# The change in volume per atom, distance to the site's neighbours and density of states near the Fermi level of point defects in crystals that contain aluminium from calculation

The table below gives the change in volume per atom, distance to the site's neighbours and density of states near the Fermi level for 18 point defects in crystals that contain aluminium, all of them calculated with r2SCAN in the unnamed plane-wave code.

```
crystal    crystal structure                      defect  change in volume (%)  mean distance to neighbours (Å)  DOS within 0.4 eV of the Fermi level (states/eV per atom)
Ti2AlN              P6_3/mmc  Nb-doped, cell of 32 atoms                 0.446                           2.1563                                                       0.41
Nb2Al3Cu            P6_3/mmc                    16.7% Pd                 0.615                           2.5140                                                       0.33
TiAlCo2              Heusler  Ga-doped, cell of 32 atoms                −0.049                           2.5219                                                       0.36
AlNi               CsCl type                    6.25% Hf                 2.482                           2.5522                                                       0.43
Al3Rh2Ru              P4/mmm  Zn-doped, cell of 24 atoms                 0.005                           2.5887                                                       0.32
Ba3Al3Ga2           P6_3/mmc  Li-doped, cell of 32 atoms                 1.049                           2.6889                                                       0.44
TiAlCu2              Heusler  Sn-doped, cell of 32 atoms                 1.551                           2.6936                                                       0.44
AlRu               CsCl type                    6.25% As                 1.041                           2.7278                                                       0.56
TiAl3                 I4/mmm                     12.5% V                −0.902                           2.7754                                                       0.37
Al3Cu                   C2/m                    3.33% Ga                −0.048                           2.7819                                                       0.33
Al5W                  P6_322  In-doped, cell of 36 atoms                 1.360                           2.8350                                                       0.18
TaAl3                 I4/mmm  Zr-doped, cell of 36 atoms                 1.142                           2.8459                                                       0.18
Al2WMo5                P-4m2  Mn-doped, cell of 32 atoms                −1.033                           2.8468                                                       0.46
ScAl3             Cu3Au type                    6.25% Ti                −0.615                           2.8469                                                       0.31
MnAl12                  Im-3  In-doped, cell of 26 atoms                 2.006                           2.8523                                                       0.29
TiAl                  P4/mmm  Cd-doped, cell of 32 atoms                 0.865                           2.8886                                                       0.84
Al2Cu                 I4/mcm                      25% Li                 0.190                           2.9210                                                       0.27
Sc9Al3O2               P-3m1  Zn-doped, cell of 28 atoms                −0.388                           3.1024                                                       0.83
```

Knowing the distance to the site's neighbours of a crystal here gives no clear indication of its change in volume per atom. I find the largest change in volume per atom for AlNi with 6.25% Hf (2.482 %) and the smallest change in volume per atom for Mn-doped Al2WMo5 (−1.033 %).